**Computed work function, maximum atomic spin moment and density of states near the Fermi level across films that contain cobalt**

Set: 9 films that contain cobalt. Quantities: work function, maximum atomic spin moment and density of states near the Fermi level. Source: PBEsol calculations in VASP.

| crystal | crystal structure | film | work function (eV) | max. spin moment of an atom (μB) | DOS within 0.2 eV of the Fermi level (states/eV per atom) |
|---|---|---|---|---|---|
| FeCo2(001) | I4/mmm | 10.6 Å | 4.683 | 2.414 | 1.30 |
| Co2Ge(010) | Pnma | 5.7 Å | 4.800 | 1.282 | 1.26 |
| MnCoPt2(110) | – | 8 Å, Mn at the surface | 4.922 | 3.874 | 1.18 |
| MnFeCo4(001) | – | 8 Å, Mn at the surface | 4.921 | 3.190 | 1.12 |
| Fe3CoNi(001) | – | 13 Å, Co at the surface | 4.312 | 2.541 | 1.07 |
| MnAl2Co(110) | P4/mmm | 7.9 Å | 4.774 | 2.837 | 0.82 |
| CoCu2Ag(11-20) | P-6m2 | 6.5 Å | 4.469 | 1.757 | 0.71 |
| FeCo(110) | – | 10 Å, Fe at the surface | 4.983 | 2.841 | 0.68 |
| CdCoAs(100) | P4/nmm | 8.0 Å | 4.436 | 0.000 | 0.61 |

The density of states near the Fermi level gives no useful guide to the maximum atomic spin moment for these crystals. Top of the range in density of states near the Fermi level: FeCo2(001), 1.30 states/eV per atom. Bottom: CdCoAs(100), 0.61 states/eV per atom.